### Calculated volume per atom, density and density of states near the Fermi level of crystals of space group I4/mmm

The table below lists the volume per atom, density and density of states near the Fermi level of 8 crystals of space group I4/mmm, which I calculated with PBE+D3 in CP2K 2026.2. The mean atomic mass in the table is not a result of the calculations but follows directly from the chemical formula.

```
crystal  mean atomic mass (u)  volume per atom (Å³)  density (g/cm³)  DOS within 0.2 eV of the Fermi level (states/eV per atom)
Bi4Sb                  191.54                  30.5             10.4                                                      0.621
In                     114.82                  26.7              7.1                                                      0.452
Sn                     118.71                  27.8              7.1                                                      0.524
GaIn2                   99.79                  24.0              6.9                                                      0.407
Al2Ga                   41.23                  16.5              4.1                                                      0.397
CsO2                    54.97                  25.0              3.6                                                      2.286
BaAl4                   49.05                  23.2              3.5                                                      0.258
CaN2                    22.70                  12.8              2.9                                                      0.456
```

Crystals with a larger volume per atom tend to have a higher mean atomic mass as well, although the trend is not without exceptions. For CsO2 and GaIn2, the trend is reversed: CsO2 has the larger volume per atom of the two (25.0 Å³ and 24.0 Å³), but the mean atomic mass of CsO2 (54.97 u) is lower than that of GaIn2 (99.79 u).